**Table of band gaps for crystals of space group I-4m2**

We calculated the band gaps of 16 crystals of space group I-4m2 with r2SCAN+rVV10, using VASP 6.6.1. The table collects the results. The geometries come from an earlier relaxation with r2SCAN, not from the method used for the values. Unlike the other columns, the mean atomic mass is taken from the formula alone.

| crystal | band gap (eV) | mean atomic mass (u) |
|---|---|---|
| AlB2N3 | 3.779 | 15 |
| AlB2P3 | 0.844 | 24 |
| NbCrO4 | 0.411 | 35 |
| Al2In2BN5 | 1.394 | 36 |
| YAl2In2N5 | 1.268 | 44 |
| Si2GeSnC2 | 0.000 | 45 |
| AlGa4P5 | 1.811 | 46 |
| YScIn2N4 | 1.556 | 52 |
| In2GeS4 | 0.000 | 62 |
| AlIn2SbAs2 | 0.428 | 88 |
| GeSb2Se4 | 0.000 | 90 |
| AlIn2Sb2As | 0.433 | 96 |
| CdPbSeS | 0.293 | 108 |
| Ge2SnPb2C | 0.000 | 115 |
| GeSb2Te4 | 0.000 | 118 |
| InSb | 0.000 | 118 |

Averaged over the 4 crystals that contain nitrogen, the band gap is 1.999 eV. Over the remaining ones it is 0.352 eV. Crystals with a higher mean atomic mass mostly have a smaller band gap. Compare AlIn2Sb2As and Si2GeSnC2. The mean atomic mass of AlIn2Sb2As is higher, 96 u against 45 u, but its band gap is larger: 0.433 eV against 0.000 eV. Compare YScIn2N4 with NbCrO4 as well. The mean atomic mass is higher for YScIn2N4 (52 u) than for NbCrO4 (35 u), and still the band gap of YScIn2N4 is larger: 1.556 eV against 0.411 eV.